## Calculated volume per atom and density of crystals that contain nickel

Calculations with PBEsol in Quantum ESPRESSO 7.5 give the volume per atom and density of the 10 crystals that contain nickel listed in the table below. The mean atomic mass in the table is not a result of the calculations. It follows directly from the formula.

```
crystal,structure,mean atomic mass (u),volume per atom (Å³),density (g/cm³)
Al10NiW,P312,43,14.950,4.7
Sc2NiSnO6,P-6m2,36,11.661,5.2
CoNi2RuSi8,P4mm,42,13.250,5.2
Al4Ni3Rh,Im-3m,48,12.191,6.6
Al3CoNiRh,P3m1,50,12.142,6.9
CoNiPd2Si4,Pm,55,13.091,7.0
NiPdSi2,P4mm,55,12.690,7.2
Al4NiCuPt2,Cmmm,78,13.307,9.7
Fe2Ni3Pt3,Pmm2,109,12.618,14.4
Ni3Pt3Sn2,P-4m2,125,14.358,14.4
```

A higher mean atomic mass mostly goes together with a higher density in this table, although some crystals depart from this. One departure from the rule is found in Al10NiW, whose mean atomic mass of 43 u is higher than the 36 u of Sc2NiSnO6, while its density of 4.7 g/cm³ is lower than the 5.2 g/cm³ of Sc2NiSnO6. Density is the mean atomic mass divided by the volume per atom. The atoms of Al10NiW are heavier than those of Sc2NiSnO6, but they also occupy more room, 14.950 Å³ against 11.661 Å³, and by enough to make Al10NiW the less dense crystal. If we separate the 3 crystals that contain platinum from the rest, the mean density is 12.8 g/cm³ in the first group and 6.1 g/cm³ in the second.